Table of minimum direct gap, electron affinity and ionisation energy for films that contain indium

Below are 18 films that contain indium with their minimum direct gap, electron affinity and ionisation energy, each calculated with PBEsol using VASP.

```
crystal             crystal structure                   film  minimum direct gap (eV)  electron affinity (eV)  ionisation energy (eV)
In5Sb3AsP(11-20)                  R3m                  6.7 Å                      0.5                    4.52                   4.788
In5Sb2P3(100)                   I-4m2                  8.7 Å                      0.6                    4.06                   4.681
InAgO2(11-20)                    R-3m                  4.9 Å                      0.7                    4.49                   5.149
AlIn2N3(010)                     Imm2                 15.2 Å                      0.7                    4.58                   5.174
Ga3In2As5(100)                  I-4m2                  8.2 Å                      0.9                    4.01                   4.862
In2PN(100)                          –  8 Å, P at the surface                      0.9                    4.43                   5.285
InAgGe2O6(11-20)                  R-3                  5.2 Å                      1.1                    4.84                   5.707
GaInO3(10-10)                P6_3/mmc                 11.5 Å                      1.2                    5.00                   6.022
AlInAsP(010)                       Pm                 18.4 Å                      1.2                    4.31                   5.215
Ga2InP3(100)                     Imm2                  7.9 Å                      1.3                    4.11                   5.305
In2IBr(010)                      Amm2                  9.3 Å                      1.3                    3.66                   5.001
Al2GaInS6(010)                     Cm                  3.7 Å                      1.4                    4.18                   5.617
ScInSe3(11-20)               P6_3/mmc                  4.3 Å                      1.5                    4.18                   5.675
InGaZnO4(11-20)                   R3m                  8.3 Å                      1.5                    4.74                   6.109
AlGa2In2As5(11-20)                R3m                  4.1 Å                      1.7                    3.71                   5.293
KInS2(110)                      I-42d                 10.1 Å                      2.2                    3.14                   5.309
ScInO3(11-20)                P6_3/mmc                  3.4 Å                      2.5                    3.44                   5.926
TaInO4(001)                         –  8 Å, O at the surface                      2.6                    4.04                   6.618
```

TaInO4(001) has the largest minimum direct gap in the table (2.6 eV), and In5Sb3AsP(11-20) has the smallest (0.5 eV). The ionisation energy tends to be higher where the minimum direct gap is larger. AlGa2In2As5(11-20) runs against this: its minimum direct gap is larger than that of GaInO3(10-10) (1.7 eV against 1.2 eV), but its ionisation energy is lower (5.293 eV against 6.022 eV). In2IBr(010) and In2PN(100) also deviate. The minimum direct gap of In2IBr(010) is larger (1.3 eV against 0.9 eV), but its ionisation energy, 5.001 eV, is lower than the 5.285 eV of In2PN(100). Averaged over the 5 crystals that contain phosphorus, the minimum direct gap is 0.9 eV. The remaining crystals average 1.5 eV.